Calculated values of the change in volume per atom and distance to the site's neighbours for 10 point defects in crystals that contain aluminium are summarized below. The calculations used vdW-DF3-opt2 as implemented in Quantum ESPRESSO.

| crystal | crystal structure | defect | change in volume (%) | mean distance to neighbours (Å) |
|---|---|---|---|---|
| YAlO3 | Pnma | 8.33% P | 8.827 | 2.29 |
| AlCuSe2 | I-42d | 25% Ag | 3.273 | 2.59 |
| AlAgSiO4 | I-4 | Ge-doped, cell of 35 atoms | 1.689 | 1.79 |
| Nb4Al3 | P6/mmm | Hf-doped, cell of 28 atoms | 0.729 | 3.07 |
| AlCuO2 | P6_3/mmc | H-doped, cell of 32 atoms | 0.393 | 1.95 |
| Ti4AlN3 | P6_3/mmc | 4.17% C | 0.105 | 2.12 |
| Al2Pt | antifluorite | Ir-doped, cell of 24 atoms | -0.257 | 2.53 |
| Al5Mo | P6_322 | 12.5% Mn | -0.789 | 2.75 |
| AlInP2 | I-42d | Ge-doped, cell of 32 atoms | -0.793 | 2.47 |
| AlAgO2 | P6_3/mmc | Cu-doped, cell of 32 atoms | -1.272 | 1.96 |

The data give no clear sign that the distance to the site's neighbours depends on the change in volume per atom.